Calculated with PBE in VASP, the substitution energy and distance to the site's neighbours of 13 point defects in crystals that contain selenium are set out below.

| crystal | crystal structure | defect | substitution energy (eV) | mean distance to neighbours (Å) |
|---|---|---|---|---|
| CdPd5Se | P4/mmm | Al-doped, cell of 28 atoms | -1.29 | 2.7969 |
| Cr2CuSe4 | spinel | Al-doped, cell of 28 atoms | -1.22 | 2.4258 |
| NaMo3Se3 | P6_3/m | Sr-doped, cell of 28 atoms | -1.01 | 3.4232 |
| Cu3AsSe4 | I-42m | Ge-doped, cell of 32 atoms | -0.87 | 2.4526 |
| LaSe | rock salt | S-doped, cell of 32 atoms | -0.28 | 2.9673 |
| Cd3TeSeS | P3m1 | Cl-doped, cell of 36 atoms | 0.21 | 2.9181 |
| ZnCdSeS | P3m1 | Cl-doped, cell of 32 atoms | 0.64 | 2.7260 |
| ZnHgTeSe | R3m | Ga-doped, cell of 28 atoms | 0.65 | 2.7481 |
| InAgSe2 | I-42d | Sn-doped, cell of 32 atoms | 0.76 | 2.7182 |
| ZnSe | zinc blende | Al-doped, cell of 32 atoms | 0.87 | 2.4564 |
| Sc2MnSe4 | I4_1/amd | Sb-doped, cell of 28 atoms | 1.76 | 2.7369 |
| Mg2SeS | F-43m | P-doped, cell of 32 atoms | 3.26 | 2.5547 |
| Sr2SeS | P4/mmm | Sb-doped, cell of 32 atoms | 3.74 | 3.1977 |

Of the crystals listed, Sb-doped Sr2SeS has the highest substitution energy (3.74 eV) and Al-doped CdPd5Se the lowest substitution energy (-1.29 eV). Judged from this table, distance to the site's neighbours and substitution energy are not related in any obvious manner. Compare Al-doped Cr2CuSe4 and Al-doped ZnSe: the distance to the site's neighbours differs little (2.4258 Å against 2.4564 Å), while the substitution energy differs markedly (-1.22 eV against 0.87 eV).

The defects considered carry no charge, and their energies assume that atoms are exchanged with the pure elements.